Calculated maximum zone-centre phonon frequency without LO shift, formation energy and density of crystals of space group P3m1

Maximum zone-centre phonon frequency without LO shift, formation energy and density, calculated with r2SCAN in the unnamed plane-wave code, for 8 crystals of space group P3m1. Values are below.

\begin{tabular}{lrrr}
\hline
crystal & max. phonon at Γ, no LO shift (cm⁻¹) & formation energy (eV/atom) & density (g/cm³) \\
\hline
AlGa3In2N6 & 800.93 & -0.5323 & 6.05 \\
HfTi3Al2C2 & 636.26 & -0.7957 & 5.70 \\
SnPbC2 & 633.56 & 1.0373 & 8.42 \\
Si2GeSn & 456.89 & 0.1432 & 4.25 \\
TiAl2Rh & 351.24 & -0.4079 & 5.55 \\
Ge3Sn & 271.34 & 0.0710 & 5.41 \\
Hg4TeSe2S & 247.32 & -0.2078 & 7.72 \\
Cd3TeSe2 & 188.97 & -0.6808 & 5.58 \\
\hline
\end{tabular}

The maximum zone-centre phonon frequency without LO shift of AlGa3In2N6 is the highest here, 800.93 cm⁻¹. That of Cd3TeSe2 is the lowest, 188.97 cm⁻¹. No clear link between density and maximum zone-centre phonon frequency without LO shift in this table.